# Calculated band gaps of crystals of space group Pm that contain nitrogen

Below are 9 crystals of space group Pm that contain nitrogen. Their band gaps come from WC calculations run in GPAW. Before these calculations, the structures had been relaxed with PBE. The column for mean atomic mass is taken from the formula alone.

| crystal | band gap (eV) | mean atomic mass (u) |
|---|---|---|
| ScAl3N4 | 3.42 | 23 |
| HfSiGe3SnN8 | 1.41 | 47 |
| Al3InN4 | 1.95 | 31 |
| Al3BN4 | 4.13 | 18 |
| In4As2PN | 0.00 | 82 |
| GaAl3N4 | 3.32 | 26 |
| Si3Ge3N8 | 3.05 | 30 |
| YAl3N4 | 2.15 | 28 |
| Ta2Nb4C3N3 | 0.00 | 68 |

Taking only the 5 crystals that contain aluminium, the mean band gap comes to 2.99 eV, against 1.11 eV for the remaining ones. Crystals with a larger band gap mostly have a lower mean atomic mass, though not in every case. This does not hold for Si3Ge3N8 against YAl3N4. With 3.05 eV its band gap is larger than the 2.15 eV of YAl3N4, but its mean atomic mass is higher: 30 u compared with 28 u.

Compared with measurement, band gaps from WC are usually too small.